# Calculated volume per atom and band gap of crystals that contain copper

Calculations with HSE12s in VASP 6.6.1 give the volume per atom and band gap of the 7 crystals that contain copper shown in the table.

```json
[
  {"crystal": "CuBiS2", "structure": "I-42d", "volume per atom (Å³)": 24.8, "band gap (eV)": 1.2},
  {"crystal": "CuInS2", "structure": "I-42d", "volume per atom (Å³)": 21.6, "band gap (eV)": 1.6},
  {"crystal": "ScCuS2", "structure": "I-42d", "volume per atom (Å³)": 21.4, "band gap (eV)": 2.5},
  {"crystal": "Zn2GaCuS4", "structure": "I-42m", "volume per atom (Å³)": 19.5, "band gap (eV)": 2.9},
  {"crystal": "CuAg2C3S3N3", "structure": "Cm", "volume per atom (Å³)": 21.7, "band gap (eV)": 3.4},
  {"crystal": "Be2GaCuS4", "structure": "I-42m", "volume per atom (Å³)": 16.4, "band gap (eV)": 3.5},
  {"crystal": "ZnBeGaCuS4", "structure": "I-4", "volume per atom (Å³)": 17.9, "band gap (eV)": 3.5}
]
```

CuBiS2 has the largest volume per atom in the table, at 24.8 Å³, and Be2GaCuS4 the smallest, at 16.4 Å³. Crystals with a larger band gap generally have a smaller volume per atom. The tendency does not hold for CuAg2C3S3N3 and ScCuS2: the band gap of CuAg2C3S3N3 is larger (3.4 eV against 2.5 eV), while its volume per atom is larger (21.7 Å³ against 21.4 Å³). The 3 crystals that contain gallium have a mean volume per atom of 17.9 Å³, the others one of 22.4 Å³.